## Ionisation energy, electron affinity and band gap in films that contain germanium, calculated values

Calculated data: ionisation energy, electron affinity and band gap of 10 films that contain germanium. Method: r2SCAN. Program: VASP.

```
crystal         crystal structure              film  ionisation energy (eV)  electron affinity (eV)  band gap (eV)
Mg2Ge3O8(100)                C2/m             9.7 Å                     5.6                    1.68          3.960
GeO2(001)                P4_12_12             7.2 Å                     8.3                    5.55          2.788
Si3Ge(100)                 Pmn2_1   5.9 Å, H-capped                     5.3                    2.86          2.449
Si2GeSn(11-20)                R3m   4.1 Å, H-capped                     5.1                    2.84          2.305
ZrGeO4(010)                  Cmmm            13.4 Å                     7.7                    5.90          1.763
GeSnO4(010)                  Cmmm            10.0 Å                     7.5                    5.96          1.498
HgGeS(11-20)                 P3m1             5.3 Å                     5.6                    4.23          1.328
SiGeSn(11-20)                P3m1   8.3 Å, H-capped                     4.6                    3.34          1.291
SiGe(10-10)              wurtzite  10.2 Å, H-capped                     4.5                    3.47          1.052
SiGeSnN4(010)              P2_1/m             6.3 Å                     6.1                    5.13          0.995
```

A higher ionisation energy mostly goes with a larger electron affinity in this table. Compare Mg2Ge3O8(100) with SiGe(10-10). Mg2Ge3O8(100) has the higher ionisation energy (5.6 eV against 4.5 eV), but its electron affinity is smaller (1.68 eV against 3.47 eV). GeO2(001) against GeSnO4(010) is likewise an exception. Ionisation energy: 8.3 eV for GeO2(001), 7.5 eV for GeSnO4(010). Electron affinity: 5.55 eV for GeO2(001), 5.96 eV for GeSnO4(010). So GeO2(001) has the higher ionisation energy but the smaller electron affinity.